Here we list distance to the site's neighbours and change in volume per atom for 13 point defects in crystals that contain zirconium. The calculations used PBEsol and were run in VASP.

```
crystal     crystal structure                      defect  mean distance to neighbours (Å)  change in volume (%)
ZrTa2C3                  C2/m                     12.5% W                           2.2355                  −0.7
ZrHfGe2O8                P422   Y-doped, cell of 48 atoms                           2.3092                   1.4
Zr2Hf2TiN5               R-3m                      25% Ta                           2.2002                  −1.3
Zr2Hf5NbN8                 Pm                     6.25% O                           2.3258                   0.1
Zr2HfNbN4               P-6m2   O-doped, cell of 32 atoms                           2.2883                   0.2
ZrHfN2                   R-3m  Mo-doped, cell of 28 atoms                           2.2883                  −1.1
Zr2TaC2N               I4/mmm  Ti-doped, cell of 30 atoms                           2.2323                  −1.4
ZrRuP                    Pnma                      25% As                           2.6508                   2.1
ZrNbC2                   R-3m  Mn-doped, cell of 28 atoms                           2.1885                  −1.3
Zr3O                     R-3c  Se-doped, cell of 32 atoms                           2.5199                   3.6
ZrHfC2                   R-3m   N-doped, cell of 28 atoms                           2.3172                  −0.4
Zr3GeO8                 I-42m  In-doped, cell of 24 atoms                           2.2636                   1.4
ZrHfTiN3                 P3m1                     8.33% S                           2.4264                   4.0
```

The largest change in volume per atom belongs to ZrHfTiN3 with 8.33% S (4.0 %). The smallest change in volume per atom belongs to Ti-doped Zr2TaC2N (−1.4 %). The table shows a trend. Where the distance to the site's neighbours is larger, the change in volume per atom is mostly larger. N-doped ZrHfC2 is an exception. Its distance to the site's neighbours is larger than that of In-doped Zr3GeO8 (2.3172 Å against 2.2636 Å). Yet its change in volume per atom is smaller: −0.4 % against 1.4 %. Mean change in volume per atom: 2.1 % for the 3 crystals that contain oxygen, 0.0 % for the others.